For 14 films with (010) faces that contain silicon, the table shows the work function and density of states near the Fermi level. These were obtained from PBE calculations in CP2K 2026.2. The crystal structures had been relaxed with PBEsol before these calculations.

| crystal | crystal structure | film | work function (eV) | DOS within 0.2 eV of the Fermi level (states/eV per atom) |
|---|---|---|---|---|
| Ca2MgSi2Pb(010) | – | 9 Å, Pb at the surface | 3.510 | 0.20 |
| Si4GeC(010) | Imm2 | 7.2 Å | 4.938 | 0.22 |
| NiPdSi2(010) | P2_1/m | 10.2 Å | 4.670 | 0.38 |
| ScHfPt3Si2(010) | – | 9 Å, Hf at the surface | 4.246 | 0.38 |
| Hf2SiSn(010) | P2_1/m | 5.9 Å | 4.045 | 0.43 |
| ZrSi(010) | Pnma | 7.5 Å | 3.664 | 0.45 |
| TiTaSi4(010) | Amm2 | 7.1 Å | 4.745 | 0.46 |
| NiPt5SiGe3(010) | Amm2 | 6.9 Å | 4.872 | 0.46 |
| Sc2Pt3Si2(010) | – | 9 Å, Sc at the surface | 3.718 | 0.48 |
| W2Si3Ge(010) | Cmmm | 7.9 Å | 4.456 | 0.55 |
| Zr3Ru2WSi3(010) | Amm2 | 11.8 Å | 4.009 | 0.62 |
| ZrHfSi2(010) | Pmc2_1 | 10.5 Å | 3.979 | 0.62 |
| TaWSi3Ge(010) | Amm2 | 4.6 Å | 4.711 | 0.78 |
| ZrTiSiGe(010) | P2_1/m | 3.7 Å | 4.055 | 1.04 |

Of all crystals in the table, ZrTiSiGe(010) has the highest density of states near the Fermi level, at 1.04 states/eV per atom. The lowest density of states near the Fermi level belongs to Ca2MgSi2Pb(010), at 0.20 states/eV per atom. The density of states near the Fermi level does not follow the work function in any clear way in this table. The work function is almost equal for Hf2SiSn(010) (4.045 eV) and ZrTiSiGe(010) (4.055 eV). The density of states near the Fermi level, however, is 0.43 states/eV per atom for Hf2SiSn(010) and 1.04 states/eV per atom for ZrTiSiGe(010).